### Density of states near the Fermi level, maximum shift of a host atom and defect formation energy in carbon interstitials, calculated values

The table holds 14 carbon interstitials. It lists their density of states near the Fermi level, maximum shift of a host atom and defect formation energy. VASP was used to compute these with PBEsol.

| crystal | crystal structure | defect | DOS within 0.4 eV of the Fermi level (states/eV per atom) | max. shift of a host atom (Å) | defect formation energy (eV) |
|---|---|---|---|---|---|
| Pd | P6_3/mmc | C interstitial, cell of 37 atoms | 1.61 | 0.061 | 0.444 |
| Ti3TaSi8 | Cm | C interstitial, cell of 25 atoms | 0.37 | 0.259 | 2.489 |
| PtSi | Pnma | C interstitial, cell of 33 atoms | 0.27 | 0.375 | 3.971 |
| Au | I4/mmm | C interstitial, +1.6% biaxial strain in the (001) plane, cell of 28 atoms | 0.32 | 0.131 | 4.434 |
| Nb6C5N | P-31m | C interstitial, cell of 37 atoms | 0.39 | 0.347 | 3.668 |
| Ti8N5 | P-4m2 | C interstitial, cell of 27 atoms | 0.54 | 2.867 | -1.740 |
| ZrHfTiN3 | P3m1 | C interstitial, cell of 25 atoms | 0.29 | 1.282 | 4.108 |
| YSi2 | P6/mmm | C interstitial, cell of 25 atoms | 0.46 | 0.129 | 1.663 |
| NiSi | P2_13 | C interstitial, cell of 33 atoms | 0.34 | 0.539 | 3.380 |
| W2C | P-31m | C interstitial, cell of 28 atoms | 0.56 | 0.126 | 1.232 |
| CuAgRu | I4mm | C interstitial, cell of 28 atoms | 0.79 | 0.195 | 3.609 |
| Hf2S | P6_3/mmc | C interstitial, cell of 25 atoms | 0.40 | 0.102 | -1.857 |
| HfMo2 | cubic Laves | C interstitial, cell of 25 atoms | 0.62 | 0.528 | 1.317 |
| Li | bcc | C interstitial, cell of 55 atoms | 0.47 | 0.796 | 1.737 |

Of all crystals here, the C interstitial in Pd has the highest density of states near the Fermi level. Its value is 1.61 states/eV per atom. The lowest density of states near the Fermi level is that of the C interstitial in PtSi, at 0.27 states/eV per atom. The defect formation energy mostly falls as the density of states near the Fermi level grows. A few crystals may break this pattern. The C interstitial in CuAgRu and the C interstitial in Hf2S go against this tendency. The C interstitial in CuAgRu has the higher density of states near the Fermi level, 0.79 states/eV per atom against 0.40 states/eV per atom. Yet its defect formation energy is higher, 3.609 eV against -1.857 eV. We treat neutral defects only. Atoms are exchanged with the pure elements in the energies given.